## Films with (111) faces compared by electron affinity and surface energy

The electron affinity and surface energy listed here for 7 films with (111) faces are calculated values (PBEsol, SIESTA 5.4.2).

```
crystal        crystal structure    film  electron affinity (eV)  surface energy (J/m²)
Ba2Si(111)          antifluorite   4.6 Å                    0.30                  0.470
CaF2(111)               fluorite   9.4 Å                    0.72                  0.492
Na2PtH6(111)               Fm-3m  12.5 Å                    2.06                  0.218
Cs2TeCl6(111)              Fm-3m   6.0 Å                    3.61                  0.086
Cs2TiCl6(111)              Fm-3m  11.8 Å                    4.22                  0.095
Rb2SnCl6(111)              Fm-3m  17.5 Å                    4.54                  0.089
PdSe2(111)                  Pa-3   3.6 Å                    5.32                  0.846
```

No crystal in the table exceeds PdSe2(111) in electron affinity (5.32 eV), and none falls below Ba2Si(111) (0.30 eV). The table shows no clear relation between surface energy and electron affinity. The 3 crystals that contain chlorine have a mean electron affinity of 4.12 eV, the others one of 2.10 eV.